## Films with (11-20) faces and their band gap, electron affinity and ionisation energy

I ran 13 films with (11-20) faces through GPAW at the PBE0@PBE level. The table gives their band gap, electron affinity and ionisation energy. The structures were relaxed with r2SCAN before these calculations.

| crystal | crystal structure | film | band gap (eV) | electron affinity (eV) | ionisation energy (eV) |
|---|---|---|---|---|---|
| YAlO3(11-20) | R-3c | 10.5 Å | 6.53 | 1.656 | 8.19 |
| Mg3Se2S(11-20) | P3m1 | 4.1 Å | 4.50 | 2.648 | 7.14 |
| KInS2(11-20) | R-3m | 3.9 Å | 4.31 | 2.046 | 6.36 |
| CaCN2(11-20) | R-3m | 5.6 Å | 4.19 | 1.035 | 5.22 |
| Al2InP3(11-20) | P3m1 | 4.0 Å | 3.64 | 3.047 | 6.69 |
| In2AsP(11-20) | P3m1 | 4.2 Å | 3.25 | 2.946 | 6.20 |
| Al4SbAs2P(11-20) | P3m1 | 4.1 Å | 3.22 | 3.118 | 6.34 |
| ZnCdTe2(11-20) | P3m1 | 8.8 Å | 3.19 | 3.041 | 6.24 |
| Al2InBP4(11-20) | P3m1 | 9.4 Å | 2.37 | 3.383 | 5.75 |
| Ga3AlAs4(11-20) | P3m1 | 6.0 Å | 2.22 | 3.909 | 6.13 |
| NaSnP(11-20) | P6_3mc | 5.9 Å | 2.13 | 2.712 | 4.84 |
| Cs2PtC2(11-20) | P-3m1 | 8.6 Å | 2.07 | 1.139 | 3.21 |
| Al2SbP(11-20) | R3m | 12.4 Å | 1.86 | 3.702 | 5.56 |

The ionisation energy ranges from 3.21 eV for Cs2PtC2(11-20) to 8.19 eV for YAlO3(11-20). If you sort by ionisation energy, the band gap mostly rises along with it. A higher ionisation energy tends to mean a larger band gap. The trend breaks for ZnCdTe2(11-20) and CaCN2(11-20). Their ionisation energies are 6.24 eV and 5.22 eV, their band gaps 3.19 eV and 4.19 eV. So ZnCdTe2(11-20) has the higher ionisation energy but a smaller band gap.